## Calculated band gaps of crystals of space group C222 that contain oxygen

Listed here are 10 crystals of space group C222 that contain oxygen together with their band gaps. The calculations used PBEsol as implemented in GPAW. The calculations start from structures already relaxed with PBE. Only the mean atomic mass is not calculated. It is fixed by the formula.

\begin{tabular}{lrr}
\hline
crystal & mean atomic mass (u) & band gap (eV) \\
\hline
ZrSi2O6 & 27 & 5.0 \\
HfSi2O6 & 37 & 4.9 \\
TiSi2O6 & 22 & 4.1 \\
GeC2O6 & 21 & 4.0 \\
ZrHf2TiO8 & 52 & 2.9 \\
Ge2SnO6 & 40 & 2.3 \\
ZrTi3O8 & 30 & 2.2 \\
ZrHfTa2O8 & 63 & 0.0 \\
WGe2O6 & 47 & 0.0 \\
ZrHfW2O8 & 64 & 0.0 \\
\hline
\end{tabular}

On the whole, band gap runs against mean atomic mass: where the mean atomic mass is higher, the band gap tends to be smaller. ZrSi2O6 and GeC2O6 go against this: ZrSi2O6 has the higher mean atomic mass of the two (27 u against 21 u), yet its band gap is larger, 5.0 eV against 4.0 eV.